Below are mean nearest-neighbour distance and density of states near the Fermi level of 9 films with (110) faces. All values were calculated with PBE in the unnamed plane-wave code.

| crystal | crystal structure | film | mean nearest-neighbour distance (Å) | DOS within 0.2 eV of the Fermi level (states/eV per atom) |
|---|---|---|---|---|
| Al5CoNi4(110) | P4/m | 18.3 Å | 2.46 | 0.546 |
| TiTaAl8(110) | P2/m | 7.6 Å | 2.69 | 0.564 |
| ScTaFeCo(110) | P4mm | 6.5 Å | 2.55 | 0.920 |
| AgSe(110) | zinc blende | 6.3 Å | 2.53 | 1.392 |
| WB(110) | I4_1/amd | 4.4 Å | 2.04 | 0.403 |
| W(110) | bcc | 13.5 Å | 2.71 | 0.626 |
| CrCo2Si(110) | Heusler | 8.0 Å | 2.36 | 0.969 |
| In(110) | I4/mmm | 9.7 Å | 3.35 | 0.510 |
| Li2PtSb(110) | F-43m | 4.5 Å | 2.59 | 0.415 |

No clear relation between density of states near the Fermi level and mean nearest-neighbour distance shows in this table. AgSe(110) has the highest density of states near the Fermi level at 1.392 states/eV per atom. WB(110) has the lowest density of states near the Fermi level at 0.403 states/eV per atom.